Below are the band gap, volume per atom, density and formation energy for 12 crystals that contain cadmium. All values were calculated with AM05 using SIESTA.

| crystal | structure | band gap (eV) | volume per atom (Å³) | density (g/cm³) | formation energy (eV/atom) |
|---|---|---|---|---|---|
| Cd5TeS4 | I-4m2 | 0.6 | 27.16 | 5.002 | -0.5291 |
| ZnCd3S4 | Cmmm | 0.2 | 18.90 | 5.830 | -0.5956 |
| ZnCd4Se3S2 | Imm2 | 0.9 | 26.01 | 5.211 | -0.5919 |
| Cd3TeSeS | Cm | 0.6 | 29.59 | 5.386 | -0.4981 |
| MgCd4HgSeS5 | Cm | 1.2 | 25.54 | 4.952 | -0.6673 |
| MgCd4HgSe4S2 | Cm | 0.9 | 27.34 | 5.337 | -0.6378 |
| CdAl2O4 | spinel | 2.8 | 10.66 | 5.124 | -2.4194 |
| Ga2CdS4 | I-4 | 2.3 | 22.67 | 3.978 | -0.6900 |
| Cd2TeS | P-4m2 | 0.6 | 29.19 | 5.469 | -0.4377 |
| V2ZnCdO7 | C2 | 2.4 | 13.12 | 4.505 | -1.9925 |
| ZnCd3O4 | Cmmm | 0.0 | 12.24 | 7.911 | -1.1489 |
| MnCdSeS | R3m | 0.0 | 19.45 | 5.941 | -0.3885 |

In most cases, a crystal with a larger volume per atom also has a higher formation energy. MgCd4HgSe4S2 goes against this tendency. Its volume per atom is larger than that of MnCdSeS (27.34 Å³ against 19.45 Å³), yet its formation energy, -0.6378 eV/atom, is lower than the -0.3885 eV/atom of MnCdSeS. The 9 crystals that contain sulfur have a mean volume per atom of 25.09 Å³. For the others, the mean is 12.01 Å³.